## Films with (110) faces: density of states near the Fermi level and mean nearest-neighbour distance

For 20 films with (110) faces, the table reports the density of states near the Fermi level and mean nearest-neighbour distance. These are calculated values: VASP was used with PBEsol throughout.

| crystal | crystal structure | film | DOS within 0.2 eV of the Fermi level (states/eV per atom) | mean nearest-neighbour distance (Å) |
|---|---|---|---|---|
| Ac3La2(110) | – | 10 Å, La at the surface | 1.91 | 3.641 |
| LuYMgAl(110) | F-43m | 7.6 Å | 0.73 | 3.069 |
| SnSb(110) | rock salt | 17.2 Å | 0.53 | 2.954 |
| MgAu(110) | CsCl type | 9.2 Å | 0.33 | 2.778 |
| LuSe(110) | rock salt | 7.8 Å | 0.51 | 2.739 |
| Hf3TiAl4(110) | – | 12 Å, Ti at the surface | 1.04 | 2.712 |
| Zr5Co2Ru3(110) | – | 11 Å, Co at the surface | 0.57 | 2.677 |
| PdRh(110) | – | 8 Å, Pd at the surface | 1.76 | 2.644 |
| GaInPt(110) | half-Heusler | 6.5 Å | 0.61 | 2.616 |
| CuAu(110) | P4/mmm | 4.0 Å | 0.33 | 2.613 |
| VIr(110) | P4/mmm | 5.8 Å | 1.24 | 2.586 |
| AlGaRu2(110) | P4/mmm | 6.3 Å | 1.00 | 2.551 |
| ScTaFeRu(110) | P4mm | 8.7 Å | 0.86 | 2.548 |
| Al2Cu(110) | antifluorite | 8.1 Å | 0.48 | 2.485 |
| Al2NiPt(110) | P4/mmm | 4.2 Å | 0.61 | 2.481 |
| AlCo2Pt(110) | Pmmm | 4.3 Å | 1.36 | 2.461 |
| V2RuMo(110) | Heusler | 4.2 Å | 1.05 | 2.423 |
| TaVC2(110) | P4/mmm | 6.5 Å | 0.64 | 2.083 |
| ZrTi2N3(110) | I4/mmm | 8.7 Å | 0.50 | 2.056 |
| WMoN(110) | I4_1md | 4.5 Å | 0.97 | 1.971 |

Knowing the density of states near the Fermi level of a crystal in this set does not tell you much about its mean nearest-neighbour distance.